The table reports estimated Vickers hardness, Poisson's ratio, longitudinal speed of sound and transverse speed of sound for 6 crystals of space group Pmn2_1. These values were not measured but calculated, with MACE-MPA-0 in MACE 0.3.16.

```
crystal,estimated Vickers hardness (GPa),Poisson's ratio,longitudinal speed of sound (km/s),transverse speed of sound (km/s)
Al2PN,8,0.3110,8.1,4.24
Ga2PN,5,0.2645,4.9,2.75
GaAlSb2,4,0.2865,4.3,2.33
Al2SbAs,4,0.3022,5.0,2.67
AlGaInSb3,3,0.2938,3.9,2.10
GaInSb2,3,0.2929,3.7,1.98
```

In most cases, the estimated Vickers hardness is higher where the transverse speed of sound is higher. The transverse speed of sound is highest for Al2PN (4.24 km/s) and lowest for GaInSb2 (1.98 km/s).